The table lists the Fermi velocity, density, elastic constant C11 and Young's modulus of 6 crystals that contain tungsten, as calculated with PBEsol in CP2K 2026.2.

```
crystal  structure  mean Fermi velocity (×10⁵ m/s)  density (g/cm³)  C11 (GPa)  Young's modulus (GPa)
WSe3     ReO3 type                            6.14              5.9      187.5                   85.7
AlWN2         P3m1                            2.48              9.0      381.8                  272.0
AlFe2W     Heusler                            1.93             11.0      306.1                  227.2
WMoN2         P3m1                            3.71             11.1      377.6                  217.4
RuWN2         P3m1                            3.80             11.6      393.1                  238.6
WC        wurtzite                            3.55             13.2      359.5                  182.3
```

Crystals with a higher elastic constant C11 mostly have a higher Young's modulus as well. One exception is given by WMoN2 and AlFe2W, with values of elastic constant C11 of 377.6 GPa and 306.1 GPa and values of Young's modulus of 217.4 GPa and 227.2 GPa. Here the crystal with the higher elastic constant C11, WMoN2, has the lower Young's modulus. The 3 crystals that contain nitrogen have a mean elastic constant C11 of 384.2 GPa, against 284.4 GPa for the remaining crystals.